# Point defects in crystals that contain oxygen compared by change in volume per atom and gap between filled and empty levels

The following table gives calculated change in volume per atom and gap between filled and empty levels for 8 point defects in crystals that contain oxygen. The calculations used r2SCAN+rVV10 and were carried out in the unnamed code.

```
crystal,crystal structure,defect,change in volume (%),gap between filled and empty levels (eV)
LaGaO3,R-3c,"Al-doped, cell of 40 atoms",-0.92,4.797
CaHf2PbO6,Imm2,"Sr-doped, cell of 40 atoms",0.77,3.806
In2Si2O7,C2/m,"Fe-doped, cell of 44 atoms",1.06,0.974
Ta2O5,C2/c,"Cd-doped, cell of 28 atoms",2.71,0.526
YCuO2,R-3m,"P-doped, cell of 52 atoms",1.58,0.000
NbGa2SbO8,Cm,"Sn-doped, cell of 48 atoms",2.33,0.000
LuYGa2O6,Imm2,16.7% Cl,22.63,0.000
LuScAl2O6,P-3m1,"F-doped, cell of 30 atoms",1.09,0.000
```

Sorting by change in volume per atom and by gap between filled and empty levels gives broadly opposite orders, since crystals with a larger change in volume per atom tend to have a smaller gap between filled and empty levels. A counterexample: Cd-doped Ta2O5 (change in volume per atom 2.71 %, gap between filled and empty levels 0.526 eV) and F-doped LuScAl2O6 (change in volume per atom 1.09 %, gap between filled and empty levels 0.000 eV). The change in volume per atom of Cd-doped Ta2O5 is larger, yet its gap between filled and empty levels is larger.